In the following table, 10 point defects in crystals that contain silicon are compared by their maximum gap near the Fermi level and distance to the site's neighbours, as calculated with PBEsol in the unnamed code.

| crystal | crystal structure | defect | max. gap near the Fermi level (eV) | mean distance to neighbours (Å) |
|---|---|---|---|---|
| Hg2SiGeP4 | I-4 | Te-doped, cell of 40 atoms | 0.49 | 2.7522 |
| ZnCdSi2As4 | I-4 | Hg-doped, cell of 64 atoms | 0.73 | 2.6104 |
| SiGe5N8 | Pm | Se-doped, cell of 28 atoms | 1.48 | 2.4782 |
| GaCuSiSe4 | I-4 | Zn-doped, cell of 35 atoms | 1.47 | 2.4344 |
| InCuSiSe4 | I-4 | Ga-doped, cell of 35 atoms | 1.00 | 2.4165 |
| CdSiP2 | I-42d | Pt-doped, cell of 40 atoms | 0.45 | 2.3399 |
| Ca2SiO4 | I4/mmm | S-doped, cell of 35 atoms | 3.73 | 2.1595 |
| Si3N4 | P6_3/m | S-doped, cell of 42 atoms | 3.28 | 2.1513 |
| SiC | R3m | 3.57% Sn | 1.61 | 2.0716 |
| SiO2 | P4_12_12 | Se-doped, cell of 24 atoms | 3.74 | 1.8340 |

There is a general tendency for the distance to the site's neighbours to be smaller when the maximum gap near the Fermi level is larger. The tendency does not hold for Se-doped SiGe5N8 and Pt-doped CdSiP2: Se-doped SiGe5N8 has the larger maximum gap near the Fermi level of the two, 1.48 eV against 0.45 eV, but its distance to the site's neighbours, 2.4782 Å, is larger than that of Pt-doped CdSiP2, 2.3399 Å. S-doped Ca2SiO4 likewise departs from the trend. Its maximum gap near the Fermi level (3.73 eV) is larger than that of SiC with 3.57% Sn (1.61 eV), while its distance to the site's neighbours, at 2.1595 Å, is larger than the 2.0716 Å of SiC with 3.57% Sn. At 2.7522 Å, Te-doped Hg2SiGeP4 has the largest distance to the site's neighbours in the table, and Se-doped SiO2, at 1.8340 Å, has the smallest.